# Table of mean nearest-neighbour distance and formation energy for crystals that contain phosphorus

The table covers 14 crystals that contain phosphorus. Their mean nearest-neighbour distance and formation energy were not measured but calculated, using PBEsol as implemented in the unnamed plane-wave code.

```
crystal            mean nearest-neighbour distance (Å)  formation energy (eV/atom)
Ga3PN2 (P-1)                                    1.8371                       -0.13
MnIrB2P2 (P1)                                   2.0100                       -0.13
GaBP2 (P-3m1)                                   2.1915                        0.20
RuP3 (P-1)                                      2.2251                       -0.61
LaFePO (P4/nmm)                                 2.2641                       -2.03
CrMoP2 (P-6m2)                                  2.3526                       -0.65
Al2Ga4Sb3P3 (Pm)                                2.4303                       -0.21
Ga2In3As2P3 (R3m)                               2.4884                       -0.23
Cd3P2 (Ia-3)                                    2.5412                       -0.02
GaIn3Sb2P2 (Cmm2)                               2.5425                       -0.11
YAlPt2P (P4/nmm)                                2.5620                       -1.04
Al4SbAs2P (Cmmm)                                2.5850                       -0.19
In6Sb2As3P (Cm)                                 2.7316                       -0.02
AlInSn4P2 (P-6m2)                               2.8049                        0.03
```

Across these crystals, the mean nearest-neighbour distance and the formation energy varied without any clear relation to each other. With almost equal mean nearest-neighbour distances, 2.5412 Å for Cd3P2 and 2.5620 Å for YAlPt2P, the two crystals still differed clearly in formation energy: -0.02 eV/atom against -1.04 eV/atom. GaBP2 came out with the highest formation energy (0.20 eV/atom), while LaFePO had the lowest (-2.03 eV/atom).